We calculated the bulk modulus, density and Young's modulus of 12 crystals of space group Imm2 with GFN1-xTB. The runs were done in tblite. The table below collects the results.

```
crystal    bulk modulus (GPa)  density (g/cm³)  Young's modulus (GPa)
AlGa2P3                 69.30              3.2                  96.80
Ga5AsP4                 66.53              4.0                  94.55
Al2GaP3                 66.21              2.8                  93.44
Al5AsP4                 69.33              2.6                  92.87
SiGe9                   68.95              4.7                  88.24
AlGaInP3                71.86              3.6                  86.73
Si3Ge5Sn2               73.29              4.6                  84.27
Al3In2P5                69.55              3.3                  83.57
AlGa2As3                58.70              4.7                  73.38
In7P6N                  66.13              4.7                  68.02
In5AsP4                 64.50              4.8                  62.26
In7As2P5                63.00              4.9                  58.93
```

- We observe an inverse trend between the density and the Young's modulus. Exceptions may occur.
- An exception appears for SiGe9 and Al3In2P5. Their densities are 4.7 g/cm³ and 3.3 g/cm³, so the density of SiGe9 is higher. Their Young's moduli are 88.24 GPa and 83.57 GPa, so the Young's modulus of SiGe9 is higher.
- For the 6 crystals that contain aluminium, the density averages 3.4 g/cm³. For the others, it averages 4.6 g/cm³.
- Among these crystals, the density is highest for In7As2P5 (4.9 g/cm³). It is lowest for Al5AsP4 (2.6 g/cm³).
- Along the series Al5AsP4 2.6 g/cm³, Ga5AsP4 4.0 g/cm³, In5AsP4 4.8 g/cm³, one element moves down its group. The density rises at each step.